### Crystals of three elements, calculated density, formation energy and mean nearest-neighbour distance

The table lists the density, formation energy and mean nearest-neighbour distance of 10 crystals of three elements, calculated with SevenNet-l3i5 in SevenNet. Unlike the other columns, the mean atomic mass is not a result of the calculations but of the formula.

| crystal | structure | density (g/cm³) | formation energy (eV/atom) | mean atomic mass (u) | mean nearest-neighbour distance (Å) |
|---|---|---|---|---|---|
| Rb2SnF6 | P-3m1 | 4.10 | −2.798 | 44.8 | 2.2320 |
| BaYO3 | Imma | 5.24 | −2.718 | 54.8 | 2.3502 |
| CdTiO3 | R-3 | 5.64 | −2.269 | 41.7 | 1.9676 |
| Mn2AlB2 | Cmmm | 5.79 | −0.511 | 31.7 | 2.0088 |
| HfTiO4 | I-4m2 | 6.20 | −3.284 | 48.4 | 1.9977 |
| Ni3PdSi4 | Pmc2_1 | 6.32 | −0.502 | 49.4 | 2.3152 |
| ZrSnO4 | I4_1/a | 6.35 | −2.412 | 45.7 | 2.0312 |
| La6SnPb | P4/mmm | 7.42 | −0.457 | 144.9 | 3.5595 |
| LuTeF | R-3m | 7.56 | −2.510 | 107.2 | 2.6662 |
| HfTiMo2 | P2/m | 10.00 | −0.054 | 104.6 | 2.7390 |

Mean atomic mass and density mostly rise together: a higher mean atomic mass usually means a higher density. An exception: the mean atomic mass of BaYO3 is higher than that of ZrSnO4 (54.8 u against 45.7 u), but its density is lower (5.24 g/cm³ against 6.35 g/cm³).

BaYO3 has the heavier atoms but is still the less dense of the two. The reason is that its atoms take up more room: 17.38 Å³ per atom against 11.94 Å³ for ZrSnO4. Density is the mean atomic mass divided by the volume per atom, so the larger volume outweighs the heavier atoms. Likewise, Rb2SnF6 has a higher mean atomic mass than Mn2AlB2 (44.8 u compared with 31.7 u), whereas its density is lower (4.10 g/cm³ compared with 5.79 g/cm³). Density is mean atomic mass over volume per atom. For Rb2SnF6 the denominator is 18.16 Å³, for Mn2AlB2 it is 9.10 Å³, and this difference outweighs the heavier atoms of Rb2SnF6. Hence Rb2SnF6 is less dense than Mn2AlB2. Density: maximum 10.00 g/cm³ (HfTiMo2), minimum 4.10 g/cm³ (Rb2SnF6).